Comparing Young's modulus and volume per atom across crystals that contain hafnium

We calculated Young's modulus and volume per atom for 8 crystals that contain hafnium. The method was MACE-MPA-0 and the program was MACE 0.3.16. The results are collected in the table below.

```
crystal    structure  Young's modulus (GPa)  volume per atom (Å³)
HfNb2O6         C222                  28.65                24.523
HfAg5Sn2        Pmm2                  44.97                19.674
HfGe2SnO8       C222                 161.91                12.629
HfNb2MnP2     Pmn2_1                 169.52                15.125
Zr3HfN4       I4/mmm                 326.01                12.092
HfMo3N4         P2/m                 417.58                10.586
ZrHf3C3N        Pmmm                 493.36                12.417
HfTa2C3         Immm                 568.73                11.534
```

The volume per atom is largest for HfNb2O6 (24.523 Å³) and smallest for HfMo3N4 (10.586 Å³). On the whole, a higher Young's modulus goes with a smaller volume per atom in this table. A few crystals may not follow this.

The tendency does not hold everywhere. Take HfNb2MnP2 and HfGe2SnO8. The Young's modulus of HfNb2MnP2 is 169.52 GPa and that of HfGe2SnO8 is 161.91 GPa, so HfNb2MnP2 has the higher Young's modulus. Even so, the volume per atom of HfNb2MnP2 is larger than that of HfGe2SnO8, 15.125 Å³ compared with 12.629 Å³. It helps to look at a subset. Among the crystals, 3 contain nitrogen. Their mean volume per atom is 11.698 Å³, against 16.697 Å³ for the remaining ones.